**Point defects in crystals that contain nitrogen: gap between filled and empty levels and maximum atomic spin moment**

This table contains 8 point defects in crystals that contain nitrogen together with their gap between filled and empty levels and maximum atomic spin moment, each calculated with AM05 as implemented in SIESTA. All crystal structures were relaxed beforehand with r2SCAN.

| crystal | crystal structure | defect | gap between filled and empty levels (eV) | max. spin moment of an atom (μB) |
|---|---|---|---|---|
| Al2Ga3InN6 | Pm | Ga vacancy (site 1 of 3), cell of 23 atoms | 0.0 | 0.60 |
| Sr6GaN5 | P6_3/mcm | C-doped, cell of 24 atoms | 0.2 | 0.52 |
| Si3Ge3N8 | P-6 | C-doped, cell of 28 atoms | 0.2 | 0.53 |
| ScInN2 | Pmn2_1 | C-doped, cell of 32 atoms | 0.2 | 0.55 |
| Si5GeN8 | Cc | C-doped, cell of 28 atoms | 0.4 | 0.68 |
| Si2N2O | Cmc2_1 | Rh-doped, cell of 30 atoms | 0.5 | 0.50 |
| Al2GaInN4 | P-42m | N interstitial, cell of 33 atoms | 0.5 | 0.41 |
| Li2PNO2 | Cmc2_1 | 25% C | 0.9 | 0.66 |

Among the listed crystals, the maximum atomic spin moment is largest for C-doped Si5GeN8 (0.68 μB) and smallest for the N interstitial in Al2GaInN4 (0.41 μB). No clear relation between the maximum atomic spin moment and the gap between filled and empty levels is apparent in this table.